We calculated the gap between filled and empty levels, maximum shift of a host atom and outward shift of the neighbours of 6 point defects in crystals that contain gallium with PBEsol, using Quantum ESPRESSO 7.5. The results are shown in the table below.

| crystal | crystal structure | defect | gap between filled and empty levels (eV) | max. shift of a host atom (Å) | mean outward shift of neighbours (Å) |
|---|---|---|---|---|---|
| GaAgO2 | R-3m | Ga-on-Ag antisite, cell of 28 atoms | 0.787 | 0.04 | 0.04 |
| Al4Ga2As5P | Cm | As-on-Al antisite (site 4 of 4), cell of 36 atoms | 0.223 | 0.13 | 0.13 |
| GaP | zinc blende | P-on-Ga antisite, cell of 32 atoms | 0.189 | 0.04 | 0.04 |
| GaIn4As5 | R3m | As-on-In antisite (site 1 of 4), cell of 30 atoms | 0.000 | 0.03 | -0.02 |
| AlGaAsP | R3m | As vacancy, cell of 27 atoms | 0.000 | 0.37 | -0.30 |
| AlGaInN3 | Imm2 | N vacancy (next to 2 Ga and 2 In), cell of 29 atoms | 0.000 | 0.22 | -0.05 |

We can split the table into two groups. The 3 crystals that contain aluminium have an average gap between filled and empty levels of 0.074 eV, and the other crystals average 0.325 eV. There is a tendency in the table: where the gap between filled and empty levels is larger, the outward shift of the neighbours is usually larger as well. It is a tendency, not a strict law, so some crystals may not follow it. The Ga-on-Ag antisite in GaAgO2 does not follow this pattern. Its gap between filled and empty levels of 0.787 eV is larger than the 0.223 eV of the As-on-Al antisite in Al4Ga2As5P, yet its outward shift of the neighbours, 0.04 Å, is smaller than that of the As-on-Al antisite in Al4Ga2As5P (0.13 Å).